The table below lists the distance to the site's neighbours and maximum gap near the Fermi level of 20 point defects in crystals that contain arsenic, all calculated with PBEsol in GPAW.

| crystal | crystal structure | defect | mean distance to neighbours (Å) | max. gap near the Fermi level (eV) |
|---|---|---|---|---|
| AsI3 | – | Zr-doped, sheet, cell of 32 atoms | 2.8639 | 2.01 |
| Ca2AsCl | P3m1 | S-doped, cell of 36 atoms | 2.7440 | 1.64 |
| Al3SbAs2 | Imm2 | Te-doped, cell of 30 atoms | 2.7255 | 1.09 |
| AlInAsP | P3m1 | 25% Se, +1% biaxial strain in the (0001) plane | 2.6316 | 0.93 |
| AlGa4As5 | Imm2 | Sn-doped, cell of 30 atoms | 2.6314 | 0.42 |
| Al2In2AsP3 | Pm | Se-doped, cell of 32 atoms | 2.6166 | 1.05 |
| GaAl3As4 | P-43m | In-doped, cell of 32 atoms | 2.6052 | 1.15 |
| Al2InAsP2 | P3m1 | 25% Se | 2.5930 | 0.60 |
| AlGa5As6 | P3m1 | In-doped, cell of 48 atoms | 2.5789 | 0.44 |
| SrGa2As2 | P2/m | 6.25% Zn | 2.4758 | 0.21 |
| Al5AsP4 | I-4m2 | Ge-doped, cell of 30 atoms | 2.4485 | 1.10 |
| Al3InAs4 | Cm | 16.7% Zn | 2.4458 | 1.09 |
| Al4AsP3 | R3m | S-doped, cell of 32 atoms | 2.4409 | 1.30 |
| GaAlAs2 | Cm | Zn-doped, cell of 32 atoms | 2.4322 | 1.09 |
| Al4As3P | Pmm2 | Ge-doped, −2.4% biaxial strain in the (001) plane, cell of 32 atoms | 2.4290 | 0.78 |
| As2S3 | – | Se-doped, sheet, cell of 20 atoms | 2.4182 | 2.08 |
| Al2AsP | R3m | Zn-doped, −1.2% biaxial strain in the (0001) plane, cell of 28 atoms | 2.3792 | 1.16 |
| As2Se2S | – | 16.7% P, sheet | 2.3471 | 0.75 |
| Ga2InAs3 | Pmm2 | Be-doped, cell of 24 atoms | 2.2861 | 0.25 |
| CdAs2O6 | P-31m | Si-doped, cell of 27 atoms | 1.7950 | 2.30 |

Of all the crystals listed, Zr-doped AsI3 has the largest distance to the site's neighbours (2.8639 Å) and Si-doped CdAs2O6 the smallest (1.7950 Å). We see no clear connection between the maximum gap near the Fermi level and the distance to the site's neighbours among these crystals.